# Films with (010) faces, calculated work function and density of states near the Fermi level

Each row gives work function and density of states near the Fermi level for one of 7 films with (010) faces. The values come from PBE calculations in CP2K 2026.2. Before these calculations, all structures had been relaxed with LDA.

| crystal | crystal structure | film | work function (eV) | DOS within 0.2 eV of the Fermi level (states/eV per atom) |
|---|---|---|---|---|
| NbWMo(010) | Fmm2 | 6.7 Å | 4.9 | 1.0 |
| TaMo4(010) | Fmmm | 4.5 Å | 4.3 | 1.0 |
| TiSi(010) | Pnma | 3.6 Å | 4.3 | 0.8 |
| VWO4(010) | Cmmm | 6.7 Å | 5.6 | 0.6 |
| TiTaAl4(010) | Amm2 | 5.8 Å | 4.5 | 0.6 |
| HfTiN2(010) | C2/m | 7.7 Å | 3.3 | 0.5 |
| Pt3Se4S2(010) | Cm | 7.4 Å | 5.0 | 0.5 |

VWO4(010) and HfTiN2(010) mark the two ends of the work function range. The value is 5.6 eV for VWO4(010) and 3.3 eV for HfTiN2(010). For these crystals, the density of states near the Fermi level and the work function appear unrelated. The 3 crystals that contain titanium have a mean work function of 4.0 eV. The others have a mean of 5.0 eV.